The following data cover 11 crystals of space group Cc. Their band gaps were calculated with r2SCAN+rVV10, using VASP 6.6.1. All crystal structures were relaxed beforehand with PBEsol. The column of mean atomic mass follows directly from each formula rather than from the calculations.

| crystal | band gap (eV) | mean atomic mass (u) |
|---|---|---|
| Cu2SnS3 | 0.000 | 57.00 |
| GaAgSeS | 1.005 | 72.16 |
| In2Ag2GeS6 | 1.198 | 64.58 |
| Cd4SnS6 | 1.608 | 69.16 |
| AlGaSbN3 | 1.706 | 43.41 |
| AlGa2P3 | 1.846 | 43.23 |
| AlIn2P3 | 1.908 | 58.26 |
| AlGaInN3 | 2.113 | 42.26 |
| TiSiN2O | 2.835 | 23.99 |
| Li2GeS3 | 2.911 | 30.45 |
| HfSiN2O | 3.986 | 50.12 |

The values of band gap span the interval between Cu2SnS3, with 0.000 eV, and HfSiN2O, with 3.986 eV. The band gaps and mean atomic masses broadly run in opposite directions: crystals with a larger band gap mostly show a lower mean atomic mass. One departure from the tendency involves Cd4SnS6 and Cu2SnS3. Although Cd4SnS6 has the larger band gap of the two, at 1.608 eV against 0.000 eV, its mean atomic mass of 69.16 u is higher than the 57.00 u of Cu2SnS3. Another exception is found for HfSiN2O and AlGaInN3. Of the two, HfSiN2O has the larger band gap, at 3.986 eV against 2.113 eV, but its mean atomic mass (50.12 u) is higher than that of AlGaInN3 (42.26 u). Of the crystals listed, 4 contain nitrogen. Their mean band gap is 2.660 eV, compared with 1.497 eV for the others.